### Crystals of space group Fmm2: mean nearest-neighbour distance and shear modulus

For 11 crystals of space group Fmm2 I calculated the mean nearest-neighbour distance and shear modulus with PET-OMat-S, using UPET 0.3.1, and collected the results in the table below. The mean atomic mass is listed for reference. It is fixed by the composition, not computed.

| crystal | mean atomic mass (u) | mean nearest-neighbour distance (Å) | shear modulus (GPa) |
|---|---|---|---|
| Y2ZrHf2Ti3 | 96.20 | 2.99 | 37.5 |
| Nb3W2Mo2 | 119.76 | 2.75 | 74.4 |
| TiTaAl9W | 54.62 | 2.69 | 88.9 |
| Al3CdPd2 | 67.70 | 2.63 | 16.3 |
| W2MoSi4Ge2 | 80.14 | 2.62 | 143.6 |
| Ga4In4Sb5AsP2 | 92.74 | 2.60 | 25.5 |
| HfW5Si9 | 90.03 | 2.60 | 117.1 |
| MnFe4Ni8PdPt2 | 77.78 | 2.52 | 79.8 |
| Al2GaIn5Sb2P6 | 70.45 | 2.50 | 29.8 |
| Al3BAs2P2 | 37.94 | 2.19 | 55.0 |
| Co3NiB2 | 42.85 | 2.12 | 111.9 |

If you sort by shear modulus, W2MoSi4Ge2 comes out on top with 143.6 GPa and Al3CdPd2 at the bottom with 16.3 GPa. Sorting by mean nearest-neighbour distance doesn't put the shear modulus values in any recognisable order for this table. With a mean nearest-neighbour distance of 2.62 Å for W2MoSi4Ge2 and 2.60 Å for Ga4In4Sb5AsP2, the two are close in that respect, yet the shear modulus is quite different (143.6 GPa versus 25.5 GPa). The 4 crystals that contain tungsten have a mean shear modulus of 106.0 GPa, and the rest have a mean of 50.8 GPa.